For 13 point defects in crystals that contain silicon, the density of states near the Fermi level and change in volume per atom were calculated with PBEsol in GPAW. The results are listed in the table below.

| crystal | crystal structure | defect | DOS within 0.4 eV of the Fermi level (states/eV per atom) | change in volume (%) |
|---|---|---|---|---|
| Si5Sn | P3m1 | B-doped, cell of 36 atoms | 0.08 | -2.5 |
| Si5GeC4 | Cm | P-doped, cell of 30 atoms | 0.13 | -0.6 |
| Si3GeSnC3 | P3m1 | 8.33% N | 0.21 | 0.3 |
| Si5Ge2C3 | Cm | 6.67% Ga | 0.16 | 0.5 |
| Si2Ge3Pb | Imm2 | 16.7% As | 0.25 | 0.5 |
| Co2NiSi6 | P-3m1 | Ge-doped, cell of 36 atoms | 0.26 | 0.6 |
| Si2GeC | Pmn2_1 | 6.25% Al | 0.11 | 0.7 |
| NbSi2 | I4/mmm | Al-doped, cell of 27 atoms | 0.38 | 0.7 |
| SrAlSi | P-6m2 | Ga-doped, cell of 24 atoms | 0.39 | 1.1 |
| W4Si5Ge3 | Amm2 | 20% Al | 0.25 | 1.2 |
| Mo5SiB2 | I4/mcm | P-doped, cell of 32 atoms | 0.64 | 1.6 |
| Co3NiSi8 | Pm-3m | Ag-doped, cell of 48 atoms | 0.28 | 1.8 |
| YTiSi | P4/nmm | 25% Al | 1.16 | 2.2 |

Of the crystals listed, YTiSi with 25% Al has the largest change in volume per atom, 2.2 %, and B-doped Si5Sn has the smallest, -2.5 %. In most of the table, where the density of states near the Fermi level is higher, the change in volume per atom is larger as well. Si3GeSnC3 with 8.33% N and Si2GeC with 6.25% Al run against this tendency. Although the density of states near the Fermi level of Si3GeSnC3 with 8.33% N is higher, 0.21 states/eV per atom as against 0.11 states/eV per atom, its change in volume per atom (0.3 %) is smaller than that of Si2GeC with 6.25% Al (0.7 %).